Debye temperature, shear modulus and longitudinal speed of sound of crystals that contain niobium

Calculated values of the Debye temperature, shear modulus and longitudinal speed of sound follow for 12 crystals that contain niobium. The method is PBEsol, and the program is the unnamed code.

| crystal | structure | elastic Debye temperature (K) | shear modulus (GPa) | longitudinal speed of sound (km/s) |
|---|---|---|---|---|
| TaNbGe | P3m1 | 242.8 | 38.2 | 4.5 |
| Li7NbO6 | R3 | 689.6 | 58.7 | 7.6 |
| TiTa8NbMo2 | P-1 | 278.1 | 65.9 | 4.5 |
| TaNbAg2O6 | R-3 | 423.7 | 68.3 | 5.9 |
| NbAlC2 | P3m1 | 551.6 | 70.7 | 7.6 |
| TiNbAlW | P4mm | 381.7 | 76.0 | 5.5 |
| TiNb2Ru3 | P4/mmm | 378.1 | 76.7 | 5.9 |
| TaNbRuW | F-43m | 379.6 | 120.3 | 5.4 |
| Zr3NbC2N2 | R-3m | 724.5 | 184.4 | 8.4 |
| Hf2NbCN2 | P-3m1 | 579.4 | 185.9 | 6.7 |
| HfNbMo2N4 | P2/m | 655.1 | 193.5 | 7.6 |
| Hf2NbMo3N6 | P-62m | 655.5 | 204.2 | 7.5 |

The longitudinal speed of sound and the Debye temperature tend to rise together. Compare NbAlC2 with Hf2NbMo3N6: the longitudinal speed of sound is 7.6 km/s and 7.5 km/s, so NbAlC2 has the higher longitudinal speed of sound. The Debye temperature of NbAlC2 (551.6 K) is nevertheless lower than that of Hf2NbMo3N6 (655.5 K). Of the crystals in the table, 4 contain tantalum. Their mean Debye temperature is 331.1 K, against 576.9 K for the remaining ones.